For 12 crystals that contain silicon the calculated density and mean nearest-neighbour distance are given below. The calculations used CHGNet 0.3.0 and were run in the chgnet package. The mean atomic masses were worked out from the formulas alone. Whether all of these crystals can be made is not something these calculations can tell. Some exist only on paper.

| crystal | structure | density (g/cm³) | mean nearest-neighbour distance (Å) | mean atomic mass (u) |
|---|---|---|---|---|
| SiC2N4 | Pn-3m | 1.19 | 1.28 | 15.4 |
| Si2GeO6 | C222 | 2.78 | 1.64 | 25.0 |
| HfSi3O8 | P3 | 2.89 | 1.65 | 32.6 |
| Ca2SiO4 | Pnma | 2.89 | 1.85 | 24.6 |
| ZrSi3O8 | Pm | 3.11 | 1.70 | 25.3 |
| SiGe | Cc | 3.79 | 2.41 | 50.4 |
| Ti3Si | P4_2/n | 4.36 | 2.57 | 42.9 |
| Si2GeN4 | Imma | 4.82 | 1.85 | 26.4 |
| ZrTiCo2Si4 | Pm | 5.62 | 2.40 | 46.2 |
| VMn2Si | Heusler | 6.90 | 2.45 | 47.2 |
| HfTiSi2Ge2 | F222 | 7.17 | 2.70 | 71.3 |
| NiPtSiGe | Pmn2_1 | 10.08 | 2.43 | 88.6 |

Broadly, a higher mean atomic mass comes with a higher density in this table, although the pattern is not strict. SiGe and Si2GeN4 go against this tendency. SiGe has the higher mean atomic mass (50.4 u against 26.4 u), yet its density is lower (3.79 g/cm³ against 4.82 g/cm³). SiGe has the heavier atoms, yet it is less dense than Si2GeN4. The volume per atom settles this: 22.1 Å³ for SiGe against 9.1 Å³ for Si2GeN4. Because density is mass per atom over volume per atom, the larger volume is the whole reason.